For 9 crystals that contain indium I calculated the estimated Vickers hardness, elastic constant C44 and volume per atom with PBEsol, using VASP. The results are in the table.

\begin{tabular}{lrrr}
\hline
crystal & estimated Vickers hardness (GPa) & C44 (GPa) & volume per atom (Å³) \\
\hline
In4Sb3As (P-43m) & 3 & 27 & 33.003 \\
In5Sb2As3 (I-4m2) & 4 & 30 & 30.724 \\
In2SbAs (R3m) & 3 & 20 & 31.394 \\
Ga2In3As2P3 (R3m) & 5 & 30 & 24.333 \\
In5AsP4 (I-4) & 5 & 42 & 25.931 \\
Ga2InSb3 (P3m1) & 4 & 22 & 30.601 \\
Al3InSb4 (R3m) & 4 & 23 & 30.598 \\
In4SbP3 (I-42m) & 4 & 38 & 27.461 \\
AlIn2As2P (I-4m2) & 5 & 43 & 25.385 \\
\hline
\end{tabular}

I get the highest elastic constant C44 for AlIn2As2P, at 43 GPa, and the lowest elastic constant C44 for In2SbAs, at 20 GPa. As a rule in this table, a higher estimated Vickers hardness goes together with a higher elastic constant C44. One pair that does not fit is Ga2InSb3 (estimated Vickers hardness 4 GPa, elastic constant C44 22 GPa) and In4Sb3As (estimated Vickers hardness 3 GPa, elastic constant C44 27 GPa). The estimated Vickers hardness of Ga2InSb3 is higher, and still its elastic constant C44 is lower. Among the entries, 4 crystals contain phosphorus. Their mean elastic constant C44 is 38 GPa, while the others average 24 GPa.